Effective electron mass, volume per atom and effective hole mass computed for a set of crystals that contain gallium

This table collects calculated effective electron mass, volume per atom and effective hole mass for 12 crystals that contain gallium, obtained with PBEsol+D3(BJ) in GPAW.

| crystal | electron mass (mₑ) | volume per atom (Å³) | hole mass (mₑ) |
|---|---|---|---|
| GaAlSb2 (P3m1) | 0.079 | 27.89 | 0.117 |
| AlGa2Sb3 (P3m1) | 0.036 | 27.86 | 0.083 |
| Ga3SbAsP (Pmm2) | 0.044 | 23.22 | 0.088 |
| GaInS2 (P-6m2) | 0.146 | 22.51 | 0.282 |
| GaInS2 (R3m) | 0.149 | 22.39 | 0.268 |
| AlGa2As3 (Imm2) | 0.065 | 22.38 | 0.144 |
| Ga2Au2TeS3 (C2) | 0.205 | 21.95 | 0.460 |
| Ga2Cu2TeS3 (C2) | 0.106 | 19.81 | 0.259 |
| AlGa2B3As3N3 (P-62m) | 0.277 | 15.04 | 0.190 |
| AlGa2N3 (Cmc2_1) | 0.227 | 11.21 | 0.538 |
| Al5GaN6 (P31m) | 0.294 | 10.57 | 0.642 |
| LiGaO2 (R-3m) | 0.396 | 8.85 | 1.477 |

The largest volume per atom in the table belongs to GaAlSb2, at 27.89 Å³, and the smallest to LiGaO2, at 8.85 Å³. In general, the volume per atom is smaller where the effective electron mass is larger. The tendency does not hold for GaAlSb2 and Ga3SbAsP. Although GaAlSb2 has a larger effective electron mass, 0.079 mₑ against 0.044 mₑ, its volume per atom of 27.89 Å³ is larger than the 23.22 Å³ of Ga3SbAsP. Another exception concerns GaInS2 (P-6m2) and AlGa2As3. The effective electron mass of GaInS2 (P-6m2) is larger (0.146 mₑ against 0.065 mₑ), but its volume per atom is larger (22.51 Å³ against 22.38 Å³ for AlGa2As3). For the 3 crystals that contain nitrogen, the mean volume per atom is 12.27 Å³, against 21.87 Å³ for the rest.